# Results for crystals that contain indium: maximum zone-centre phonon frequency without LO shift and volume per atom

The table below lists the maximum zone-centre phonon frequency without LO shift and volume per atom of 16 crystals that contain indium, calculated with SevenNet-0 in SevenNet 0.13.0. The mean atomic mass requires no calculation, since it is determined by the formula alone.

```
crystal        structure  max. phonon at Γ, no LO shift (cm⁻¹)  volume per atom (Å³)  mean atomic mass (u)
In2Cu3Sb            Amm2                                173.13                19.165                    90
InAg3O2             R-3m                                452.76                18.475                    78
ScAlGaInS6            R3                                339.92                20.018                    45
GaIn2Sb3            Imm2                                169.94                34.322                   111
YScInN3             I4mm                                522.04                13.247                    48
AlGaInSb3             Cm                                281.73                32.213                    96
Cs2LiInBr6         Fm-3m                                170.31                34.146                    87
Ga3InSb4            Amm2                                177.23                31.657                   101
InN            rock salt                                267.28                13.069                    64
GaInS3          P6_3/mmc                                304.02                21.875                    56
InAgO       half-Heusler                                129.89                16.357                    80
AlGaInN3            P3m1                                709.32                12.758                    42
Ga3InGe2S8          C222                                325.89                20.879                    52
ScInO3              C2/m                                621.21                13.065                    42
InN          zinc blende                                405.95                16.182                    64
In4Ni6AuPd          Pmm2                                244.43                16.653                    93
```

A crystal with a higher mean atomic mass usually has a lower maximum zone-centre phonon frequency without LO shift, with some exceptions. The trend does not hold for AlGaInSb3 and InAgO. Although the mean atomic mass of AlGaInSb3 is higher, at 96 u compared with 80 u, its maximum zone-centre phonon frequency without LO shift is higher: 281.73 cm⁻¹ against 129.89 cm⁻¹. Splitting the table by whether the crystals contain scandium gives a mean maximum zone-centre phonon frequency without LO shift of 494.39 cm⁻¹ for those 3 and 293.22 cm⁻¹ for the rest.